Entries: 8 crystals of two elements. Columns: volume per atom, density and density of states at the Fermi level, as calculated with vdW-DF-cx in VASP.

```
crystal    structure  volume per atom (Å³)  density (g/cm³)  DOS at the Fermi level (states/eV per atom)
HfN          WC type                  11.7             13.6                                         0.86
FeMo       CsCl type                  13.1              9.6                                         1.10
InMo       CsCl type                  17.6             10.0                                         0.89
HfN         wurtzite                  14.5             11.0                                         0.71
HfN      zinc blende                  14.5             11.0                                         0.32
HfN        NiAs type                  11.4             14.0                                         0.28
MoSb       CsCl type                  17.9             10.1                                         0.88
MnW             Cmmm                  13.4             14.8                                         0.85
```

Crystals with a higher density of states at the Fermi level mostly have a lower density. Not every pair follows this. For MnW the density of states at the Fermi level is 0.85 states/eV per atom, for HfN (zinc blende) it is 0.32 states/eV per atom, yet the density of MnW, at 14.8 g/cm³, is higher than the 11.0 g/cm³ of HfN (zinc blende).

Mean density of states at the Fermi level: 0.54 states/eV per atom for the 4 crystals that contain hafnium, 0.93 states/eV per atom for the rest. The density of states at the Fermi level spans 0.28 states/eV per atom (HfN (NiAs type)) to 1.10 states/eV per atom (FeMo).